# Densities of states near the Fermi level in a set of crystals that contain nickel

Using Quantum ESPRESSO with revPBE, the densities of states near the Fermi level of 17 crystals that contain nickel were calculated, and they are listed in the following table. The calculations used crystal structures that had been relaxed beforehand with PBE. The mean atomic mass in the table is not a calculated result but follows directly from the formula.

| crystal | structure | DOS within 0.2 eV of the Fermi level (states/eV per atom) | mean atomic mass (u) |
|---|---|---|---|
| NiHgPb4 | I422 | 0.50 | 181.3 |
| VNi2Sn | Heusler | 1.08 | 71.8 |
| AlNiPtAs | Pmn2_1 | 0.32 | 88.9 |
| CrAlNi6 | P4/mmm | 1.17 | 53.9 |
| Ni3Cu3Sn2 | R-3m | 0.43 | 75.5 |
| CoNiPt2Si4 | Pm | 0.27 | 77.5 |
| MnNi3 | Cu3Au type | 0.95 | 57.8 |
| Ni6Si2B | P-62m | 0.44 | 46.6 |
| In2Ni3Cu3 | R-3m | 0.54 | 74.5 |
| Al4CoNiPt2 | Pm | 0.42 | 77.0 |
| Ni2PdPtSi4 | Pm | 0.28 | 66.4 |
| Ta2Ni | I4/mcm | 0.97 | 140.2 |
| MnNiH4 | Cmmm | 0.22 | 19.6 |
| InNi | P6/mmm | 0.54 | 86.8 |
| Ni4SiGe3 | Pm | 0.29 | 60.1 |
| Ni2RuSi6 | P-3m1 | 0.25 | 43.0 |
| Ti2NiCuO6 | R3 | 0.43 | 31.4 |

The density of states near the Fermi level ranges from 0.22 states/eV per atom for MnNiH4 to 1.17 states/eV per atom for CrAlNi6. No clear connection between the mean atomic mass and the density of states near the Fermi level can be seen in this table. Grouping the crystals shows that the 5 which contain silicon reach a mean density of states near the Fermi level of 0.31 states/eV per atom, against 0.63 states/eV per atom for the others.